Calculated values: distance to the site's neighbours and substitution energy of hydrogen-doped crystals

Listed here are the distance to the site's neighbours and substitution energy of 17 hydrogen-doped crystals. Each value was computed with SevenNet-0 in SevenNet.

| crystal | crystal structure | defect | mean distance to neighbours (Å) | substitution energy (eV) |
|---|---|---|---|---|
| ThO2 | fluorite | H-doped, cell of 24 atoms | 2.4590 | 5.129 |
| Hf2CN | P2/m | H-doped, cell of 24 atoms | 2.3800 | 2.919 |
| Zr2Ti2CN3 | R-3m | H-doped, cell of 32 atoms | 2.2890 | 2.330 |
| HfO2 | Pca2_1 | H-doped, cell of 24 atoms | 2.2147 | 5.419 |
| InGaZnO4 | R3m | H-doped, cell of 28 atoms | 2.1741 | 3.787 |
| Mg3ZnO4 | R-3m | H-doped, cell of 32 atoms | 2.1631 | 4.938 |
| Mg2ZnO3 | I4/mmm | H-doped, cell of 30 atoms | 2.1297 | 4.285 |
| Hf2TiSnO8 | P2 | H-doped, cell of 48 atoms | 2.1266 | 3.894 |
| ZrO2 | P4_2/nmc | H-doped, cell of 24 atoms | 2.0947 | 4.685 |
| Mg2Zn3CdO6 | P3m1 | H-doped, cell of 36 atoms | 2.0814 | 4.487 |
| MgAl2O4 | Cmcm | H-doped, cell of 70 atoms | 2.0724 | 5.624 |
| Ta3NbO10 | Amm2 | H-doped, cell of 28 atoms | 2.0548 | 4.053 |
| SiC | Pmm2 | H-doped, +2.4% biaxial strain in the (010) plane, cell of 32 atoms | 2.0502 | −0.067 |
| RuO2 | Pa-3 | H-doped, cell of 24 atoms | 2.0450 | 2.712 |
| Al2CuAgO4 | P-6m2 | H-doped, cell of 32 atoms | 1.9889 | 3.992 |
| TiO2 | C222_1 | H-doped, cell of 36 atoms | 1.8018 | 4.930 |
| SiO2 | I-42d | H-doped, cell of 24 atoms | 1.5863 | 6.143 |

No clear link between distance to the site's neighbours and substitution energy appears in these data. Compare H-doped MgAl2O4 and H-doped RuO2. Their distance to the site's neighbours is almost equal (2.0724 Å and 2.0450 Å), but their substitution energy is not (5.624 eV and 2.712 eV).